# Table of mean nearest-neighbour distance and density for crystals that contain gallium

I calculated the mean nearest-neighbour distance and density of 7 crystals that contain gallium with r2SCAN, using the unnamed plane-wave code, and the values are collected in the table below.

```
crystal	mean nearest-neighbour distance (Å)	density (g/cm³)
MgGaAu (P-62m)	2.73	9.24
Nb6AlGa (Pm-3)	2.63	7.85
GaInTe2 (I222)	2.89	5.88
Ga2InCuTe4 (I-42m)	2.68	5.47
Ga2In2Sb2AsP (Cm)	2.55	5.33
AlGaSbAs (P3m1)	2.53	4.70
Ga4P3N (R3m)	2.20	4.46
```

Of all the crystals here, GaInTe2 has the largest mean nearest-neighbour distance, 2.89 Å, and Ga4P3N the smallest mean nearest-neighbour distance, 2.20 Å. There is a loose tendency for crystals with a higher density to have a larger mean nearest-neighbour distance too. Compare MgGaAu with GaInTe2. The density of MgGaAu is 9.24 g/cm³, that of GaInTe2 5.88 g/cm³, but the mean nearest-neighbour distance of MgGaAu, 2.73 Å, is smaller than that of GaInTe2, 2.89 Å.